Here we have 6 films that contain oxygen. Their ionisation energy, electron affinity and band gap were computed with RPBE, using Quantum ESPRESSO 7.5. For the structures, we relied on a prior relaxation with PBE.

| crystal | crystal structure | film | ionisation energy (eV) | electron affinity (eV) | band gap (eV) |
|---|---|---|---|---|---|
| SiO2(0001) | P3_121 | 9.2 Å | 8.3 | 4.51 | 3.77 |
| ZnWO4(001) | P2/c | 10.0 Å | 7.6 | 4.32 | 3.30 |
| SiGeO4(001) | P2_1/c | 4.7 Å | 7.2 | 5.60 | 1.59 |
| Ga2O3(100) | C2/m | 18.2 Å | 6.9 | 4.72 | 2.20 |
| ZnO(10-10) | wurtzite | 11.4 Å | 5.7 | 4.64 | 1.03 |
| Rh2O3(0001) | R-3c | 7.0 Å | 4.8 | 4.44 | 0.33 |

The band gap and the electron affinity appear to vary independently across this table. The electron affinity runs from 4.32 eV for ZnWO4(001) up to 5.60 eV for SiGeO4(001).